# Crystals that contain nickel: calculated density, density of states near the Fermi level and mean nearest-neighbour distance

Calculations with PBE in VASP 6.6.1 have given us the density, density of states near the Fermi level and mean nearest-neighbour distance of 9 crystals that contain nickel, which are set out in the table below. The mean atomic mass depends only on the formula, so it is not an outcome of the calculations.

| crystal | structure | density (g/cm³) | DOS within 0.2 eV of the Fermi level (states/eV per atom) | mean atomic mass (u) | mean nearest-neighbour distance (Å) |
|---|---|---|---|---|---|
| Nb3ZnNi | I4mm | 8.37 | 0.699 | 81 | 2.7200 |
| FeNi3PdPt3 | P-4m2 | 14.21 | 0.972 | 115 | 2.6014 |
| Ni5PdSn2 | Pmm2 | 9.70 | 0.648 | 80 | 2.5925 |
| TiAlNiIr | P4mm | 9.85 | 0.841 | 81 | 2.5784 |
| Ti2Ni2Si3Ge | Pm | 5.44 | 0.626 | 46 | 2.4170 |
| Ni2Ru3 | P-3m1 | 10.10 | 1.265 | 84 | 2.4091 |
| Na5NiSO2 | P4/mmm | 2.30 | 0.614 | 26 | 2.2128 |
| ZnAlNi6C2 | P4/mmm | 7.24 | 0.534 | 47 | 2.0351 |
| NiB | Cmcm | 7.13 | 0.300 | 35 | 1.9479 |

The highest density of states near the Fermi level in the table belongs to Ni2Ru3 (1.265 states/eV per atom), and the lowest to NiB (0.300 states/eV per atom). There is a general tendency for the mean atomic mass to be higher where the density of states near the Fermi level is higher, even if not every crystal follows it. This tendency does not hold everywhere. Ti2Ni2Si3Ge has a higher density of states near the Fermi level than ZnAlNi6C2 (0.626 states/eV per atom against 0.534 states/eV per atom), yet its mean atomic mass of 46 u is lower than the 47 u of ZnAlNi6C2.

The calculations do not establish that all of these crystals can be made, and some of them are purely hypothetical.